### Calculated density of states near the Fermi level and Fermi velocity for crystals that contain nickel

This table holds calculated density of states near the Fermi level and Fermi velocity for 20 crystals that contain nickel. The method was WC, run in FLEUR MaX-R8.1. Before these calculations, each crystal structure had been relaxed with PBEsol. One column is different: the mean atomic mass is taken from the formula, not from the calculations.

| crystal | DOS within 0.2 eV of the Fermi level (states/eV per atom) | mean Fermi velocity (×10⁵ m/s) | mean atomic mass (u) |
|---|---|---|---|
| ZnNiAu2 (P4/mmm) | 0.28 | 5.2 | 130 |
| LuNi2Sn (Heusler) | 0.64 | 4.0 | 103 |
| NiRh2Sn (Heusler) | 1.26 | 1.9 | 96 |
| HfGaNi2 (Heusler) | 0.70 | 3.6 | 91 |
| NiSb (NiAs type) | 0.51 | 6.1 | 90 |
| NiRh2 (P-3m1) | 1.62 | 3.4 | 88 |
| NiRu2 (P-3m1) | 1.39 | 3.6 | 87 |
| InNi (CsCl type) | 0.45 | 7.3 | 87 |
| AlCoNiPt (Pmmm) | 1.03 | 2.4 | 85 |
| NiPtSi2 (P4mm) | 0.25 | 5.8 | 77 |
| NiCuRu (I4mm) | 1.22 | 2.8 | 74 |
| TiAlNiAg (P4mm) | 0.85 | 3.7 | 60 |
| FeNi2 (I4/mmm) | 0.82 | 3.6 | 58 |
| Fe2CoNi (Pmmm) | 1.18 | 2.6 | 57 |
| Ni2SeS (P3m1) | 0.83 | 4.0 | 57 |
| Fe2Ni (I4/mmm) | 0.81 | 3.5 | 57 |
| Fe3Ni (Cmmm) | 1.15 | 2.8 | 57 |
| CoNiSiGe (Pmm2) | 0.53 | 3.1 | 55 |
| TiAlNi2 (Heusler) | 0.85 | 3.0 | 48 |
| Al2Ni (P-3m1) | 0.38 | 6.3 | 38 |

Of all the crystals here, NiRh2 has the highest density of states near the Fermi level: 1.62 states/eV per atom. At the other end sits NiPtSi2, with 0.25 states/eV per atom. Crystals with a higher density of states near the Fermi level tend to have a lower Fermi velocity. The rule is not strict. NiRh2 and AlCoNiPt break the pattern. With 1.62 states/eV per atom against 1.03 states/eV per atom, NiRh2 has the higher density of states near the Fermi level. Its Fermi velocity of 3.4 ×10⁵ m/s is higher than the 2.4 ×10⁵ m/s of AlCoNiPt. Likewise, compare TiAlNiAg with CoNiSiGe. With 0.85 states/eV per atom, TiAlNiAg has the higher density of states near the Fermi level, while CoNiSiGe has 0.53 states/eV per atom. Still, the Fermi velocity of TiAlNiAg is higher: 3.7 ×10⁵ m/s, whereas CoNiSiGe has 3.1 ×10⁵ m/s.